Table of effective electron mass, formation energy and minimum direct gap across crystals of space group Cm

The following table gives calculated effective electron mass, formation energy and minimum direct gap for 12 crystals of space group Cm. The calculations used PBE and were carried out in VASP. Unlike the other columns, the mean atomic mass needs no calculation, since the formula alone determines it. The calculations cover structures regardless of whether they can be made. Some of these crystals exist only on paper.

```
crystal,mean atomic mass (u),electron mass (mₑ),formation energy (eV/atom),minimum direct gap (eV)
ZnBe5O6,17,0.58,-2.4671,4.1
Mg2SiGeO6,25,0.37,-2.2973,3.2
Al2Ga2GeO8,30,0.32,-2.2449,2.7
Cs2Sn4Br5Cl5,82,0.65,-1.2385,3.1
Cs4SnPbSe6,111,0.66,-0.8685,1.1
Y2GaBN4,39,0.35,-0.8529,0.6
Zn2Cd3Se3S2,77,0.09,-0.6623,0.8
Cd7Te4Se2S,106,0.05,-0.5152,0.4
Al5In2As6P,60,0.08,-0.4184,1.0
Y2In3BP6,60,0.32,-0.3751,0.3
AlGa7As7P,67,0.04,-0.3595,0.4
Ga2B2PN3,29,0.32,-0.3298,1.0
```

The largest minimum direct gap in the table belongs to ZnBe5O6, and the smallest minimum direct gap belongs to Y2In3BP6. The table shows an inverse tendency between minimum direct gap and formation energy. A larger minimum direct gap mostly comes with a lower formation energy.

A counterexample: Ga2B2PN3 (minimum direct gap 1.0 eV, formation energy −0.3298 eV/atom) and Cd7Te4Se2S (minimum direct gap 0.4 eV, formation energy −0.5152 eV/atom). The minimum direct gap of Ga2B2PN3 is larger, yet its formation energy is higher. Al5In2As6P and Y2GaBN4 form a further exception. Al5In2As6P has 1.0 eV for its minimum direct gap and Y2GaBN4 has 0.6 eV, so the minimum direct gap of Al5In2As6P is larger. Even so, Al5In2As6P has a formation energy of −0.4184 eV/atom, which is higher than the −0.8529 eV/atom of Y2GaBN4.